The table lists mean nearest-neighbour distance and density for 11 crystals that contain oxygen, calculated with SevenNet-l3i5+D3(BJ) in SevenNet.

```
crystal,structure,mean nearest-neighbour distance (Å),density (g/cm³)
Al2CO,P-4m2,1.93,3.02
Si2SnO6,C2,1.67,3.59
ZrTi3O8,P1,1.91,4.80
Mg6Zn4CdHgO12,P1,2.00,4.93
MgSn5O6,Cm,2.14,5.65
Li2TaNbO6,R3,1.94,5.96
NbCuO3,R-3c,1.97,6.04
BaNaHfNbO6,F-43m,2.20,6.39
Ag8SO3,F-43m,2.11,6.43
ScVPb2O6,Amm2,1.98,7.40
BiClO,P4/nmm,2.57,7.76
```

The mean nearest-neighbour distance ranges from 1.67 Å for Si2SnO6 to 2.57 Å for BiClO. As a rule, though not without exceptions, a crystal with a larger mean nearest-neighbour distance also has a higher density. The comparison between MgSn5O6 and ScVPb2O6 breaks the pattern. The mean nearest-neighbour distance is 2.14 Å for MgSn5O6 and 1.98 Å for ScVPb2O6, but the density of MgSn5O6, 5.65 g/cm³, is lower than the 7.40 g/cm³ found for ScVPb2O6. For Al2CO and Li2TaNbO6 the mean nearest-neighbour distance is close, 1.93 Å against 1.94 Å, while the density clearly differs, 3.02 g/cm³ against 5.96 g/cm³.